Computed band gap, ionisation energy and surface energy for films that contain gallium

The table lists the band gap, ionisation energy and surface energy of 16 films that contain gallium, calculated with PBE in Quantum ESPRESSO.

```
crystal,crystal structure,film,band gap (eV),ionisation energy (eV),surface energy (J/m²)
ScGaO3(11-20),R-3,7.8 Å,3.05,6.558,1.230
Ga2O3(10-11),R-3c,8.4 Å,1.81,7.333,1.131
GaAl3N4(11-20),P3m1,4.7 Å,1.75,5.399,2.133
Ga5Sb2As2P(100),Imm2,4.2 Å,1.30,5.139,0.400
AlGa2As2P(11-20),P3m1,8.0 Å,1.18,5.212,0.635
Al3Ga2As5(100),I-4m2,8.1 Å,1.13,5.208,0.655
Al2GaAs2P(010),Imm2,18.0 Å,1.04,5.240,0.734
Al2GaInN4(010),Cm,4.9 Å,1.00,5.279,1.755
Ga2AsP(11-20),P3m1,5.9 Å,0.96,5.438,0.587
Ga2In3As5(010),Cm,8.5 Å,0.88,4.915,0.451
GaP(11-20),R-3m,3.9 Å,0.72,5.025,0.670
AlGa2SbP2(100),I-4m2,8.1 Å,0.67,4.737,0.606
GaIn3Sb4(010),Cm,9.2 Å,0.66,4.571,0.344
Ga2InAsP2(100),Imm2,6.1 Å,0.53,5.151,0.631
Al2Ga3As5(11-20),R3m,6.1 Å,0.33,5.146,0.659
BaGaCuP2(100),I-4m2,7.9 Å,0.29,3.635,0.535
```

Ionisation energy and band gap are positively correlated in this set: crystals whose ionisation energy is higher mostly have a larger band gap. The trend does not hold for Ga2AsP(11-20) and Ga5Sb2As2P(100). Although the ionisation energy of Ga2AsP(11-20), 5.438 eV, is higher than that of Ga5Sb2As2P(100), 5.139 eV, the band gap of Ga2AsP(11-20) (0.96 eV) is smaller than that of Ga5Sb2As2P(100) (1.30 eV). Among these crystals, ScGaO3(11-20) has the largest band gap (3.05 eV) and BaGaCuP2(100) the smallest band gap (0.29 eV).